Calculated elastic constant C11 and density of crystals of two elements

The table below gives the elastic constant C11 and density of 15 crystals of two elements. All values were obtained from PET-MAD-S 1.6 calculations carried out in UPET.

| crystal | structure | C11 (GPa) | density (g/cm³) |
|---|---|---|---|
| Na2O | Pn-3m | 28.3 | 1.673 |
| Si5C | P3m1 | 173.1 | 2.532 |
| Al3Ag | Cu3Au type | 150.7 | 4.870 |
| PbS | zinc blende | 28.8 | 5.511 |
| YZn | CsCl type | 100.1 | 5.639 |
| LaAs | rock salt | 156.5 | 6.096 |
| Zr3C2 | P-3m1 | 288.2 | 6.178 |
| HfAl2 | P6/mmm | 199.5 | 7.380 |
| PbS | rock salt | 130.9 | 7.420 |
| MoH2 | fluorite | 356.5 | 7.675 |
| AlPd | CsCl type | 181.2 | 7.797 |
| PbF2 | fluorite | 110.2 | 7.816 |
| TaGe | zinc blende | 83.3 | 8.578 |
| Zn2Au3 | R-3m | 119.1 | 14.540 |
| InAu5 | R32 | 130.3 | 16.523 |

At 356.5 GPa, the elastic constant C11 of MoH2 is the highest in the set. The lowest value, 28.3 GPa, belongs to Na2O. Within this set, the density does not vary with the elastic constant C11 in any systematic way. The elastic constant C11 of PbS (rock salt) (130.9 GPa) is close to that of InAu5 (130.3 GPa), whereas their densities differ appreciably (7.420 g/cm³ and 16.523 g/cm³).